**Bismuth-doped crystals: substitution energy and change in volume per atom**

Below are the substitution energy and change in volume per atom of 9 bismuth-doped crystals, all computed with PBE+D3(BJ) using VASP 6.6.1.

| crystal | crystal structure | defect | substitution energy (eV) | change in volume (%) |
|---|---|---|---|---|
| W3MoSe3S5 | Cm | Bi-doped, cell of 24 atoms | 2.303 | 2.6 |
| TaS2 | P6_3/mmc | Bi-doped, cell of 24 atoms | 2.220 | 2.2 |
| HfTiSe4 | P-3m1 | Bi-doped, cell of 24 atoms | 1.812 | 1.6 |
| Sb4Te3Se3 | P-1 | Bi-doped, cell of 30 atoms | 1.330 | 0.6 |
| PtSnSe4 | P-3m1 | Bi-doped, cell of 24 atoms | 1.210 | 0.9 |
| InSe | P-6m2 | Bi-doped, cell of 32 atoms | 1.986 | 1.6 |
| ZrSnSe4 | P-3m1 | Bi-doped, cell of 24 atoms | 0.970 | 1.4 |
| In4TeSe2S | P3m1 | Bi-doped, cell of 32 atoms | 1.144 | -0.6 |
| ZnSnSe2 | R3m | Bi-doped, cell of 28 atoms | 0.992 | 0.5 |

On the whole, the substitution energy is higher where the change in volume per atom is larger. One exception is Bi-doped ZrSnSe4 compared with Bi-doped Sb4Te3Se3: a larger change in volume per atom (1.4 % against 0.6 %), but a lower substitution energy (0.970 eV against 1.330 eV). The change in volume per atom ranges from -0.6 % for Bi-doped In4TeSe2S to 2.6 % for Bi-doped W3MoSe3S5. Each defect is neutral, and its energy counts atoms as exchanged with the pure elements.